## Minimum direct gap and electron affinity of films that contain tellurium

This table gives calculated values of the minimum direct gap and electron affinity for 9 films that contain tellurium, obtained with PBE0@PBE in GPAW. Structural relaxation preceded the calculations and was done with PBEsol.

<table>
<tr><th>crystal</th><th>crystal structure</th><th>film</th><th>minimum direct gap (eV)</th><th>electron affinity (eV)</th></tr>
<tr><td>ZnCd3HgTe5(010)</td><td>Cm</td><td>6.8 Å</td><td>2.8</td><td>3.2</td></tr>
<tr><td>Cd2TeSe(11-20)</td><td>P3m1</td><td>4.4 Å</td><td>3.7</td><td>2.9</td></tr>
<tr><td>BaHfTe3(100)</td><td>Pnma</td><td>12.0 Å</td><td>2.0</td><td>3.7</td></tr>
<tr><td>MgZn2Te2Se(100)</td><td>Imm2</td><td>4.3 Å</td><td>4.0</td><td>2.5</td></tr>
<tr><td>Li2Ga2TeS3(11-20)</td><td>–</td><td>8 Å, Te at the surface</td><td>3.4</td><td>3.4</td></tr>
<tr><td>Zn2TeSe(110)</td><td>–</td><td>8 Å, Te at the surface</td><td>3.3</td><td>2.7</td></tr>
<tr><td>MgCdTe2(110)</td><td>I-42d</td><td>11.4 Å</td><td>3.3</td><td>3.1</td></tr>
<tr><td>MgZn2CdTe4(010)</td><td>Cm</td><td>4.4 Å</td><td>3.8</td><td>2.5</td></tr>
<tr><td>GaInTeS(100)</td><td>Pmn2_1</td><td>4.1 Å</td><td>2.0</td><td>4.3</td></tr>
</table>

The 4 crystals that contain zinc have a mean electron affinity of 2.7 eV. For the others the mean is 3.5 eV. There is a general tendency for the minimum direct gap to be smaller where the electron affinity is larger. The tendency does not hold for Li2Ga2TeS3(11-20) and Zn2TeSe(110). The electron affinity of Li2Ga2TeS3(11-20), 3.4 eV, is larger than that of Zn2TeSe(110), 2.7 eV, but its minimum direct gap, 3.4 eV, is larger than the 3.3 eV of Zn2TeSe(110).